Crystals that contain cobalt: Young's modulus, longitudinal speed of sound, Debye temperature and maximum zone-centre phonon frequency without LO shift

All Young's modulus, longitudinal speed of sound, Debye temperature and maximum zone-centre phonon frequency without LO shift values in the following table come from MACE-MPA-0 calculations in MACE. The table covers 10 crystals that contain cobalt.

| crystal | Young's modulus (GPa) | longitudinal speed of sound (km/s) | elastic Debye temperature (K) | max. phonon at Γ, no LO shift (cm⁻¹) |
|---|---|---|---|---|
| TiAl4Co (Amm2) | 149.2 | 6.9 | 511.69 | 367.5 |
| Fe4Co3Pd (Cmmm) | 205.7 | 5.9 | 435.56 | 260.9 |
| Fe9CoPd2 (P4/mmm) | 185.3 | 5.7 | 410.59 | 254.8 |
| NbCo4Mo (C2/m) | 176.8 | 5.5 | 382.11 | 213.3 |
| HfTiCo4Ge4 (Cmmm) | 164.6 | 5.4 | 364.98 | 340.8 |
| MnCoIrSi (F-43m) | 188.1 | 5.4 | 360.39 | 290.7 |
| Fe3Co2Pt7 (P-4m2) | 270.5 | 4.8 | 348.49 | 203.5 |
| CoNiCuSn (P2_1/m) | 134.2 | 4.8 | 325.87 | 218.9 |
| TaCrCo (P3m1) | 159.7 | 4.8 | 312.29 | 204.4 |
| Co2Au3 (R-3m) | 110.1 | 3.7 | 218.62 | 196.8 |

I see a tendency for longitudinal speed of sound and maximum zone-centre phonon frequency without LO shift to go up together, with some exceptions. Not every pair fits. The maximum zone-centre phonon frequency without LO shift of Fe9CoPd2 is lower than that of HfTiCo4Ge4 (254.8 cm⁻¹ against 340.8 cm⁻¹), although the longitudinal speed of sound of Fe9CoPd2 is higher (5.7 km/s against 5.4 km/s). A similar longitudinal speed of sound does not guarantee a similar maximum zone-centre phonon frequency without LO shift. For NbCo4Mo I get 5.5 km/s and 213.3 cm⁻¹, for HfTiCo4Ge4 5.4 km/s and 340.8 cm⁻¹.